### Comparing crystals of space group P2_1/m that contain nitrogen by lattice parameter c, lattice parameter b and density

None of the numbers below were measured. The lattice parameter c, lattice parameter b and density of these 9 crystals of space group P2_1/m that contain nitrogen were calculated with MACE-MPA-0 in MACE.

| crystal | c (Å) | b (Å) | density (g/cm³) |
|---|---|---|---|
| Hf2N2O | 8.705 | 3.43 | 10.68 |
| Th2BrN2Cl | 8.254 | 4.13 | 8.13 |
| HfGe2N4 | 8.202 | 3.23 | 6.54 |
| HfSi2N4 | 7.859 | 3.07 | 5.60 |
| Ge2SiN4 | 7.951 | 3.05 | 4.56 |
| LaCN2Cl | 7.650 | 4.00 | 4.45 |
| Si2GeN4 | 7.806 | 2.98 | 3.90 |
| ZrSi2N4 | 7.917 | 3.07 | 3.83 |
| Si2CN4 | 7.333 | 2.78 | 3.21 |

Crystals with a larger lattice parameter c tend to have a higher density as well, though not in every case. The trend does not hold for ZrSi2N4 and LaCN2Cl. With 7.917 Å against 7.650 Å, ZrSi2N4 is the one whose lattice parameter c is larger, but its density is lower (3.83 g/cm³ against 4.45 g/cm³).